# The density and volume per atom of crystals that contain antimony

This entry covers 12 crystals that contain antimony. Their density and volume per atom were calculated with MACE-MPA-0, using MACE. The mean atomic mass comes straight from the formula. It is not an output of the calculations.

| crystal | density (g/cm³) | mean atomic mass (u) | volume per atom (Å³) |
|---|---|---|---|
| Ca3SbAs (Pm-3m) | 3.21 | 63.38 | 32.7 |
| AlIn2Sb2As (P3m1) | 5.02 | 95.84 | 31.7 |
| Sr2VSbO6 (P4/mmm) | 5.60 | 44.39 | 13.2 |
| ScGeSbTe4 (I-4m2) | 5.73 | 107.11 | 31.1 |
| Sr2CuSbO6 (Fm-3m) | 5.92 | 45.65 | 12.8 |
| Ge4BiSb3Te10 (Pm) | 6.03 | 118.93 | 32.8 |
| CdSb (P4/mmm) | 6.66 | 117.09 | 29.2 |
| MnNiSb (I-4m2) | 7.53 | 78.46 | 17.3 |
| ScTaSbP (P-6m2) | 7.98 | 94.66 | 19.7 |
| InNi2Sb (Immm) | 8.92 | 88.49 | 16.5 |
| Co3Ag3Sb2 (P4mm) | 9.34 | 92.99 | 16.5 |
| Ni6PbSb (P4/mmm) | 10.62 | 85.14 | 13.3 |

Start with the extremes. Ge4BiSb3Te10 has the largest volume per atom in the table, at 32.8 Å³. Sr2CuSbO6 has the smallest, at 12.8 Å³. There is a trend here. As the volume per atom goes up, the mean atomic mass tends to go up too. Expect some exceptions. The trend does not hold for every pair. Compare Ca3SbAs with ScTaSbP. The volume per atom of Ca3SbAs is 32.7 Å³, that of ScTaSbP is 19.7 Å³. But the mean atomic mass of Ca3SbAs is lower, at 63.38 u against 94.66 u. Look also at AlIn2Sb2As and CdSb. Here AlIn2Sb2As has the larger volume per atom of the two, with 31.7 Å³ against 29.2 Å³. Still, its mean atomic mass of 95.84 u is lower than the 117.09 u found for CdSb. A similar volume per atom does not mean a similar mean atomic mass. Ca3SbAs and Ge4BiSb3Te10 show this. The volume per atom is 32.7 Å³ against 32.8 Å³, but the mean atomic mass is 63.38 u against 118.93 u. Compare two groups. Group one: the 3 crystals that contain nickel, with a mean volume per atom of 15.7 Å³. Group two: the rest, with 24.4 Å³.